# Calculated band gaps for crystals that contain oxygen

Calculations with PBEsol in FLEUR MaX-R8.1 were carried out for 9 crystals that contain oxygen, and the resulting band gaps are collected in the table. The crystal structures had been relaxed beforehand with r2SCAN, a different method from the one used here. No calculation is needed for the mean atomic mass, which is fixed by the formula of each crystal.

| crystal | structure | mean atomic mass (u) | band gap (eV) |
|---|---|---|---|
| TiO2 | I4_1/amd | 26.62 | 2.09 |
| YScO3 | P2_1/m | 36.37 | 4.10 |
| NaLaZr2O6 | P4/mmm | 44.03 | 3.11 |
| LaScO3 | P3m1 | 46.37 | 3.49 |
| BaSrZr2O6 | Cmmm | 50.34 | 3.13 |
| BaSrNb2O6 | P4/mmm | 50.68 | 0.00 |
| BaWO3 | cubic perovskite | 73.83 | 0.00 |
| BaPbO3 | cubic perovskite | 78.51 | 0.00 |
| CdHg3O4 | Pm-3m | 97.27 | 0.00 |

Where a crystal has a higher mean atomic mass than another, its band gap is in most cases smaller. Exceptions exist, such as LaScO3 compared with TiO2. The mean atomic mass of LaScO3 (46.37 u) is higher than that of TiO2 (26.62 u), but its band gap (3.49 eV) is larger than 2.09 eV. A pair with nearly identical mean atomic mass is BaSrZr2O6 and BaSrNb2O6, at 50.34 u and 50.68 u. Their values of band gap, 3.13 eV and 0.00 eV, are quite different.